I've put the mean nearest-neighbour distance, effective electron mass and minimum direct gap of 6 crystals of space group P2/m into the table below. The figures come from PBE calculations run in VASP 6.6.1.

| crystal | mean nearest-neighbour distance (Å) | electron mass (mₑ) | minimum direct gap (eV) |
|---|---|---|---|
| Cs5RbI6 | 3.99 | 0.3 | 3.7 |
| ZnHgPb6Se8 | 2.77 | 0.2 | 0.8 |
| Y4PClO4 | 2.37 | 0.7 | 1.6 |
| Sc5InN6 | 2.25 | 0.3 | 0.5 |
| NaLiIr2O4 | 2.16 | 1.2 | 1.4 |
| ZrHfTi2O8 | 2.11 | 1.0 | 1.5 |

- The mean nearest-neighbour distance ranges from 2.11 Å for ZrHfTi2O8 up to 3.99 Å for Cs5RbI6.
- The table suggests that the effective electron mass tends to be smaller in crystals whose mean nearest-neighbour distance is larger, at least as a rule.
- The trend breaks down for Cs5RbI6 and ZnHgPb6Se8. Although Cs5RbI6 has the larger mean nearest-neighbour distance of the two (3.99 Å and 2.77 Å), its effective electron mass is larger than that of ZnHgPb6Se8 (0.3 mₑ and 0.2 mₑ).

Whether all of these crystals can be made is not something calculations like these can settle. Some of them exist only on paper.